Calculations with LAK in VASP give the densities of states near the Fermi level of the 7 crystals of two elements shown in the table. The calculations use structures relaxed earlier with PBE. The mean atomic mass is not a calculated result but follows from the chemical formula.

| crystal | structure | mean atomic mass (u) | DOS within 0.2 eV of the Fermi level (states/eV per atom) |
|---|---|---|---|
| AgAu | R-3m | 152 | 0.264 |
| MoN | NiAs type | 55 | 0.462 |
| Ag3Sn | Pmmn | 111 | 0.272 |
| In3Ag7 | P3m1 | 110 | 0.327 |
| SrPd2 | cubic Laves | 100 | 0.335 |
| PtGe2 | Pnnm | 113 | 0.344 |
| NiRu2 | CdI2 type | 87 | 1.366 |

Among these crystals the density of states near the Fermi level is highest for NiRu2 (1.366 states/eV per atom) and lowest for AgAu (0.264 states/eV per atom). In most cases the density of states near the Fermi level is lower where the mean atomic mass is higher. The tendency does not hold for PtGe2 and In3Ag7: the mean atomic mass of PtGe2 is higher (113 u against 110 u), while its density of states near the Fermi level is higher (0.344 states/eV per atom against 0.327 states/eV per atom). The mean density of states near the Fermi level is 0.288 states/eV per atom for the 3 crystals that contain silver and 0.627 states/eV per atom for the remainder.